The following formation energy and band gap of 10 crystals of space group Pc come from calculations I ran in CP2K with LDA. The mean atomic mass column comes from the formula alone, not from the calculations. I expect the band gaps from LDA to be smaller than measured ones, as is usual for this method.

```json
[
  {"crystal": "In4As3P", "formation energy (eV/atom)": -0.21, "band gap (eV)": 0.000, "mean atomic mass (u)": 89},
  {"crystal": "ZrVSe4", "formation energy (eV/atom)": -0.88, "band gap (eV)": 0.000, "mean atomic mass (u)": 76},
  {"crystal": "Ga4As3P", "formation energy (eV/atom)": -0.35, "band gap (eV)": 0.715, "mean atomic mass (u)": 67},
  {"crystal": "Zn2SiGeAs4", "formation energy (eV/atom)": -0.14, "band gap (eV)": 0.636, "mean atomic mass (u)": 66},
  {"crystal": "GeSeS", "formation energy (eV/atom)": -0.31, "band gap (eV)": 1.455, "mean atomic mass (u)": 61},
  {"crystal": "Al4As3P", "formation energy (eV/atom)": -0.53, "band gap (eV)": 1.427, "mean atomic mass (u)": 45},
  {"crystal": "Zn2SiGeP4", "formation energy (eV/atom)": -0.27, "band gap (eV)": 0.989, "mean atomic mass (u)": 44},
  {"crystal": "Zn2SiGeN4", "formation energy (eV/atom)": -0.86, "band gap (eV)": 3.073, "mean atomic mass (u)": 36},
  {"crystal": "ZrTiO4", "formation energy (eV/atom)": -3.61, "band gap (eV)": 2.898, "mean atomic mass (u)": 34},
  {"crystal": "Mg2SiGeN4", "formation energy (eV/atom)": -1.20, "band gap (eV)": 3.615, "mean atomic mass (u)": 26}
]
```

I find a steady decrease in band gap as one element moves down its group: Zn2SiGeN4 3.073 eV, Zn2SiGeP4 0.989 eV, Zn2SiGeAs4 0.636 eV. Where the band gap is larger, the mean atomic mass tends to be lower. The tendency does not hold for GeSeS and Zn2SiGeP4. Although GeSeS has the larger band gap, 1.455 eV compared with 0.989 eV, its mean atomic mass of 61 u is higher than the 44 u of Zn2SiGeP4. Among the 4 entries that contain arsenic, the band gap averages 0.695 eV. The remaining crystals average 2.005 eV.